## Table of mean nearest-neighbour distance and effective hole mass for crystals of four elements

We calculated the mean nearest-neighbour distance and effective hole mass of 15 crystals of four elements. The method was r2SCAN+rVV10. The program was VASP. The results are collected in the table below. The column with the mean atomic mass needs no calculation. You can get it from the formula alone.

| crystal | mean atomic mass (u) | mean nearest-neighbour distance (Å) | hole mass (mₑ) |
|---|---|---|---|
| K2Al2Sb2O7 (P-3m1) | 37.5 | 1.95 | 3.15 |
| Al2PbB2O7 (R32) | 32.9 | 1.55 | 2.91 |
| ScInSi2O7 (C2) | 29.8 | 1.71 | 2.38 |
| Ba2ZrTiO6 (P4/mmm) | 51.0 | 2.18 | 1.33 |
| ZrSnSe3S (P3m1) | 79.8 | 2.66 | 1.07 |
| W2TeSe2S (Pm) | 114.2 | 2.53 | 0.89 |
| Li2MgSnS4 (Pc) | 35.6 | 2.41 | 0.81 |
| Li2ZnSnS4 (Pc) | 40.8 | 2.36 | 0.77 |
| PbSbAsO6 (P312) | 55.5 | 1.94 | 0.64 |
| Y6ScAlN8 (P2/m) | 44.8 | 2.35 | 0.40 |
| Ge4Sn4Se7S (P1) | 84.4 | 2.58 | 0.39 |
| ZrTiI2N2 (Pmm2) | 70.2 | 2.34 | 0.34 |
| LiLuRhSb (F-43m) | 101.6 | 2.82 | 0.24 |
| GeBi3SbTe7 (P3m1) | 142.9 | 3.04 | 0.15 |
| Sn3Sb6Te11Se (Cm) | 122.3 | 3.02 | 0.14 |

The mean nearest-neighbour distance and the mean atomic mass tend to move together. Where the mean nearest-neighbour distance is larger, the mean atomic mass is usually higher too. A few crystals may not follow this. Take Li2MgSnS4 and PbSbAsO6 as a counterexample. Their mean nearest-neighbour distance values are 2.41 Å and 1.94 Å. Their mean atomic mass values are 35.6 u and 55.5 u. So Li2MgSnS4 has the larger mean nearest-neighbour distance, but its mean atomic mass is lower. The mean nearest-neighbour distance is largest for GeBi3SbTe7. Its value is 3.04 Å. The mean nearest-neighbour distance is smallest for Al2PbB2O7. Its value is 1.55 Å.